Table of minimum direct gap, minimum optical phonon frequency and mean nearest-neighbour distance for crystals that contain phosphorus

For 8 crystals that contain phosphorus, the minimum direct gap, minimum optical phonon frequency and mean nearest-neighbour distance were calculated with PBE using Quantum ESPRESSO 7.5, and the results are collected below.

| crystal | structure | minimum direct gap (eV) | min. optical phonon at Γ (cm⁻¹) | mean nearest-neighbour distance (Å) |
|---|---|---|---|---|
| In5AsP4 | I-4m2 | 0.2 | 47 | 2.592 |
| K4HgP2 | R-3m | 1.0 | 51 | 2.932 |
| Al2SbP | P3m1 | 0.2 | 69 | 2.469 |
| Al3AsP2 | P3m1 | 2.3 | 79 | 2.398 |
| GaBSbP | R3m | 1.1 | 85 | 2.155 |
| AlGa2P3 | Imm2 | 2.0 | 101 | 2.382 |
| B4PN3 | Cm | 1.0 | 313 | 1.626 |
| B6P | R-3m | 2.5 | 329 | 1.766 |

- Values of mean nearest-neighbour distance range from 1.626 Å for B4PN3 to 2.932 Å for K4HgP2.
- The mean nearest-neighbour distance is usually smaller where the minimum optical phonon frequency is higher.
- Exceptions exist. One is K4HgP2, whose minimum optical phonon frequency of 51 cm⁻¹ is higher than the 47 cm⁻¹ of In5AsP4, while its mean nearest-neighbour distance of 2.932 Å is larger than the 2.592 Å of In5AsP4.